12 crystals that contain sulfur listed. Their density of states near the Fermi level and bulk modulus were calculated with LDA, run in CP2K 2026.2.

| crystal | DOS within 0.2 eV of the Fermi level (states/eV per atom) | bulk modulus (GPa) |
|---|---|---|
| ZrS (rock salt) | 0.59 | 160.1 |
| ScS (rock salt) | 0.48 | 123.8 |
| YS (rock salt) | 0.41 | 114.0 |
| CdCoSb2S2 (Pm) | 0.27 | 90.5 |
| InS (rock salt) | 0.47 | 73.3 |
| Cd2TeS (R-3m) | 0.26 | 72.0 |
| TiMoS4 (Cm) | 0.58 | 67.7 |
| In4Se3S (Pm-3m) | 0.50 | 65.7 |
| Hg2TeS (R3m) | 0.08 | 52.9 |
| Ti2SeS3 (P3m1) | 0.24 | 49.9 |
| TiSnSe2S2 (P2/m) | 0.26 | 45.5 |
| In2GeTe3S (R3m) | 0.22 | 44.1 |

Where the bulk modulus is higher, the density of states near the Fermi level is mostly higher as well. YS is an exception with respect to TiMoS4. Its bulk modulus is higher (114.0 GPa against 67.7 GPa), but its density of states near the Fermi level is lower (0.41 states/eV per atom against 0.58 states/eV per atom). 3 crystals contain selenium. Their mean bulk modulus is 53.7 GPa. The others average 88.7 GPa. ZrS has the highest bulk modulus in the table, 160.1 GPa. In2GeTe3S has the lowest, 44.1 GPa. Similar bulk modulus, different density of states near the Fermi level: InS (73.3 GPa, 0.47 states/eV per atom) and Cd2TeS (72.0 GPa, 0.26 states/eV per atom).